**Outward shift of the neighbours and maximum shift of a host atom of titanium vacancies: calculated values**

Below are the outward shift of the neighbours and maximum shift of a host atom of 14 titanium vacancies, all calculated with PET-OMat-S using UPET.

| crystal | crystal structure | defect | mean outward shift of neighbours (Å) | max. shift of a host atom (Å) |
|---|---|---|---|---|
| BaTiAg2S4 | I222 | Ti vacancy, cell of 31 atoms | -0.446 | 0.82 |
| TiSi | Cmmm | Ti vacancy, cell of 31 atoms | -0.070 | 0.18 |
| Ti3Ga | P6_3/mmc | Ti vacancy, cell of 23 atoms | -0.035 | 0.16 |
| TiTaSi4 | F222 | Ti vacancy, cell of 35 atoms | -0.025 | 0.12 |
| TiTaAl6 | P4/mmm | Ti vacancy, cell of 31 atoms | -0.013 | 0.13 |
| Ti6ZnSn | P-6m2 | Ti vacancy (site 2 of 2), cell of 23 atoms | -0.012 | 0.08 |
| TiCoSb | half-Heusler | Ti vacancy, cell of 23 atoms | 0.051 | 0.05 |
| Ti6CN5 | C2/m | Ti vacancy (next to 2 C and 4 N), cell of 23 atoms | 0.059 | 0.08 |
| HfTiN | Cmmm | Ti vacancy, cell of 23 atoms | 0.065 | 0.17 |
| Ti5C2N3 | C2/m | Ti vacancy (site 1 of 3), cell of 29 atoms | 0.066 | 0.08 |
| TiSiO4 | Cmmm | Ti vacancy, cell of 23 atoms | 0.098 | 0.24 |
| Zr2HfTi2N5 | C2/m | Ti vacancy, cell of 29 atoms | 0.115 | 0.15 |
| TiO2 | P2_1/c | Ti vacancy, cell of 23 atoms | 0.179 | 0.36 |
| Ba2SrTi3O9 | Amm2 | Ti vacancy (site 2 of 2), cell of 29 atoms | 0.195 | 0.40 |

In this set, the Ti vacancy in Ba2SrTi3O9 has the largest outward shift of the neighbours and the Ti vacancy in BaTiAg2S4 the smallest outward shift of the neighbours, with values of 0.195 Å and -0.446 Å. Knowing the outward shift of the neighbours of a crystal in this set says little about its maximum shift of a host atom. Crystals that contain oxygen (3 of them) average 0.157 Å in outward shift of the neighbours, while the others average -0.022 Å.